Crystals of space group P3m1: formation energy, mean nearest-neighbour distance and density

For 9 crystals of space group P3m1 we calculated the formation energy, mean nearest-neighbour distance and density with PET-OMat-S, using UPET 0.3.1, and the results are collected in the following table. The mean atomic mass simply follows from each formula and does not come from the calculations.

\begin{tabular}{lrrrr}
\hline
crystal & formation energy (eV/atom) & mean nearest-neighbour distance (Å) & density (g/cm³) & mean atomic mass (u) \\
\hline
AlPtIr & -0.56 & 2.5476 & 15.58 & 138 \\
Fe2Co5Pt3 & 0.07 & 2.5166 & 12.86 & 99 \\
CrWN2 & -0.43 & 2.0892 & 11.69 & 66 \\
In2NiAgAu & -0.07 & 2.7057 & 10.06 & 119 \\
AgBiAsI & -0.12 & 2.9303 & 7.21 & 130 \\
Si3Ge2PbC2 & 0.60 & 2.1751 & 5.29 & 58 \\
SiGe5Sn2 & 0.08 & 2.5382 & 4.93 & 79 \\
Ga2InP3 & -0.33 & 2.4091 & 4.23 & 58 \\
YAl4BN6 & -1.11 & 1.8499 & 3.67 & 24 \\
\hline
\end{tabular}

AlPtIr has the highest density here, 15.58 g/cm³, while YAl4BN6 has the lowest density, 3.67 g/cm³. The mean atomic mass and the density mostly rise together here. AgBiAsI and Fe2Co5Pt3 go against this. Although AgBiAsI has the higher mean atomic mass of the two, 130 u against 99 u, its density is lower, 7.21 g/cm³ against 12.86 g/cm³. Although the atoms of AgBiAsI are heavier, it is the less dense of the two because they take up more room, with a volume per atom of 29.85 Å³ against 12.80 Å³ for Fe2Co5Pt3. Density is the mean atomic mass divided by the volume per atom, so the extra room outweighs the extra mass.